### Films that contain tellurium: mean nearest-neighbour distance and surface energy

Listed here are 8 films that contain tellurium together with their mean nearest-neighbour distance and surface energy, each obtained from a MACE-MPA-0 calculation in MACE.

| crystal | crystal structure | film | mean nearest-neighbour distance (Å) | surface energy (J/m²) |
|---|---|---|---|---|
| ZrWTe8(110) | P422 | 18.3 Å | 2.8496 | 0.13 |
| Ge2BiSbTe5(010) | Cm | 6.2 Å | 2.8268 | 0.08 |
| GaIn3Te2Se2(100) | C2 | 12.2 Å | 2.7155 | 0.10 |
| MgCd2Te2Se(11-20) | P3m1 | 4.5 Å | 2.6707 | 0.18 |
| Ge2TeSe(11-20) | R3m | 4.1 Å | 2.6590 | 0.15 |
| Ni2SbTe2(11-20) | P6_3/mmc | 5.8 Å | 2.4974 | 0.75 |
| Zn5TeSe2S2(100) | Imm2 | 6.0 Å | 2.3924 | 0.32 |
| TeO2(010) | P2_12_12_1 | 10.2 Å | 1.8888 | 0.32 |

Of all entries, TeO2(010) has the smallest mean nearest-neighbour distance at 1.8888 Å, and ZrWTe8(110) the largest at 2.8496 Å. In general, the surface energy tends to be lower where the mean nearest-neighbour distance is larger, though not in every case. Not every pair follows the pattern. For Ni2SbTe2(11-20) and TeO2(010), the mean nearest-neighbour distances are 2.4974 Å and 1.8888 Å, so Ni2SbTe2(11-20) has the larger mean nearest-neighbour distance, yet the surface energies are 0.75 J/m² and 0.32 J/m², and the surface energy of Ni2SbTe2(11-20) is the higher one.